### Volume per atom, band gap, maximum atomic spin moment and density of crystals of space group R3

Using PBEsol in VASP 6.6.1, volume per atom, band gap, maximum atomic spin moment and density were calculated for 11 crystals of space group R3, and the table gives the results.

| crystal | volume per atom (Å³) | band gap (eV) | max. spin moment of an atom (μB) | density (g/cm³) |
|---|---|---|---|---|
| MnIn2CdCl6 | 27.7 | 1.74 | 4.386 | 3.652 |
| TiMn2SnO6 | 11.2 | 0.63 | 4.331 | 5.512 |
| BaTiFe2O6 | 11.6 | 0.69 | 3.621 | 5.633 |
| LiMnBe3Au3 | 12.8 | 0.00 | 3.589 | 10.984 |
| FeSnBi2O6 | 13.2 | 0.00 | 3.554 | 8.638 |
| Fe2BiAsO6 | 11.7 | 0.00 | 3.534 | 6.981 |
| Fe3RuSn4 | 16.0 | 0.00 | 1.668 | 9.642 |
| Ni3TeO6 | 10.2 | 0.22 | 1.460 | 6.511 |
| Ni3WO6 | 9.9 | 0.45 | 1.424 | 7.652 |
| ZrCu2SiO6 | 9.9 | 0.00 | 0.612 | 5.729 |
| Co3RuSi4 | 11.2 | 0.00 | 0.249 | 7.210 |

As a rule, a larger band gap goes with a lower density in this table. Compare Ni3WO6 with ZrCu2SiO6: Ni3WO6 has the larger band gap, 0.45 eV against 0.00 eV, and still its density (7.652 g/cm³) is higher than that of ZrCu2SiO6 (5.729 g/cm³). Looking at the density alone, the range runs from 3.652 g/cm³ for MnIn2CdCl6 to 10.984 g/cm³ for LiMnBe3Au3. Caution: some of these crystals exist only on paper, and calculations like these cannot tell whether all of them can be made.